This page collects the electron affinity and minimum direct gap of 6 single layers, as calculated with LDA in PySCF 2.15.1. The geometries used here come from an earlier relaxation with r2SCAN+rVV10.

| crystal | electron affinity (eV) | minimum direct gap (eV) |
|---|---|---|
| GeO | 3.46 | 2.14 |
| MoTe2 | 4.02 | 1.08 |
| WS2 | 4.04 | 1.90 |
| Ge2Sb2Se5 | 4.78 | 0.69 |
| Sn3Se3S | 4.83 | 0.71 |
| Ge2Sb2S5 | 4.95 | 0.70 |

On the whole, crystals with a larger electron affinity have a smaller minimum direct gap, though the trend is not strict. This does not hold for WS2 and MoTe2. The electron affinity of WS2 is larger (4.04 eV against 4.02 eV), but its minimum direct gap of 1.90 eV is larger than the 1.08 eV of MoTe2.